## Calculated volume per atom, band gap and density of crystals that contain cadmium

For 11 crystals that contain cadmium I have computed the volume per atom, band gap and density with PBE, using VASP 6.6.1. The results are collected in the table below. The column of mean atomic masses stands apart from the others: its values follow from the composition alone.

```
crystal      structure  volume per atom (Å³)  band gap (eV)  mean atomic mass (u)  density (g/cm³)
CaCdPCl          P-6m2                 27.71          0.334                 54.73            3.280
ZnCd3O4          P-6m2                 15.16          0.000                 58.33            6.390
MgCdSeS             Cm                 26.40          1.664                 61.94            3.896
CdSnO2              Pm                 17.86          0.179                 65.78            6.117
Zn11Cd            Pmm2                 15.66          0.000                 69.30            7.346
MgZn2Cd2Se5       C2/m                 21.52          0.000                 77.47            5.977
Cd4SeS3           Amm2                 26.99          0.786                 78.10            4.805
ZnCd2TeS2         Imm2                 27.11          0.477                 80.32            4.921
Cd4TeS3           Amm2                 28.46          0.228                 84.18            4.912
CdCuAg            Cmcm                 17.47          0.000                 94.61            8.995
CdBi2           P6/mmm                 30.65          0.000                176.79            9.578
```

- Averaged over the 4 crystals that contain sulfur, the band gap is 0.789 eV. For the remaining crystals the mean is 0.073 eV.
- There is a tendency, though not a strict one, for the density to decrease as the band gap increases.
- I note an exception in Cd4SeS3 and CaCdPCl. Although Cd4SeS3 has a larger band gap (0.786 eV) than CaCdPCl (0.334 eV), its density of 4.805 g/cm³ is higher than the 3.280 g/cm³ found for CaCdPCl.